# Computed surface energy and minimum direct gap for films with (001) faces that contain oxygen

All values in the table were calculated with r2SCAN in the unnamed code and give the surface energy and minimum direct gap of 10 films with (001) faces that contain oxygen.

| crystal | crystal structure | film | surface energy (J/m²) | minimum direct gap (eV) |
|---|---|---|---|---|
| LiNbO3(001) | C2/c | 9.8 Å | 2.310 | 3.237 |
| HfO2(001) | Pbca | 10.1 Å | 1.851 | 4.232 |
| Al2Ga2GeO8(001) | C2/m | 22.9 Å | 1.614 | 2.200 |
| GeSnO4(001) | P2_1/c | 5.1 Å | 1.492 | 1.609 |
| TiO2(001) | rutile | 11.7 Å | 1.408 | 2.782 |
| In2WO6(001) | P4_2/mnm | 9.6 Å | 1.355 | 2.045 |
| CdO(001) | P4_2/mnm | 5.4 Å | 1.097 | 0.744 |
| LaYO3(001) | C2/m | 22.9 Å | 0.842 | 4.084 |
| KAgSiO3(001) | C2/c | 10.0 Å | −0.137 | 2.671 |
| CO2(001) | P4_12_12 | 4.2 Å | −0.617 | 6.048 |

No clear relation between surface energy and minimum direct gap appears in these data. The minimum direct gap ranges from 0.744 eV for CdO(001) to 6.048 eV for CO2(001).